The table lists outward shift of the neighbours and defect formation energy for 12 silicon vacancies. All values were calculated with PBEsol in the unnamed plane-wave code.

| crystal | crystal structure | defect | mean outward shift of neighbours (Å) | defect formation energy (eV) |
|---|---|---|---|---|
| Nb2Si3C5 | Imm2 | Si vacancy (site 1 of 2), cell of 29 atoms | 0.33 | 3.3 |
| Si3N4 | P6_3/m | Si vacancy, cell of 27 atoms | 0.11 | 9.1 |
| Pd6Si2Ge | P3 | Si vacancy (site 1 of 2), cell of 26 atoms | 0.05 | 3.1 |
| Ta2W3Si5Ge5 | Cm | Si vacancy (next to 1 Ge, 4 Si, 4 Ta and 1 W), cell of 44 atoms | 0.00 | 3.2 |
| Co3NiSi4 | R3 | Si vacancy (next to 6 Co, 1 Ni and 6 Si), cell of 31 atoms | -0.02 | 1.7 |
| TiNb2MoSi8 | C222 | Si vacancy (next to 1 Mo, 2 Nb, 9 Si and 2 Ti), cell of 23 atoms | -0.03 | 2.0 |
| W2Si3Ge | Cmmm | Si vacancy (next to 2 Ge, 3 Si and 5 W), cell of 23 atoms | -0.03 | 2.5 |
| Ni8Si3Ge | Pm | Si vacancy (site 3 of 3), cell of 23 atoms | -0.04 | 2.5 |
| HfTiIr2Si4 | Pm | Si vacancy (site 3 of 4), cell of 31 atoms | -0.11 | -0.4 |
| Si2Ge | P3m1 | Si vacancy (site 8 of 8), cell of 47 atoms | -0.15 | 2.3 |
| Si4C | C2/m | Si vacancy (site 2 of 4), cell of 29 atoms | -0.39 | 0.8 |
| SiGe | Cm | Si vacancy (site 5 of 5), cell of 29 atoms | -0.47 | 2.8 |

Outward shift of the neighbours and defect formation energy tend to rise together. A larger outward shift of the neighbours usually comes with a higher defect formation energy. The tendency does not always hold. For the Si vacancy in Co3NiSi4, the outward shift of the neighbours is larger than for the Si vacancy in SiGe (-0.02 Å against -0.47 Å), and still its defect formation energy is lower (1.7 eV against 2.8 eV). Neutral defects only. Exchanged atoms come from or go to the pure elements.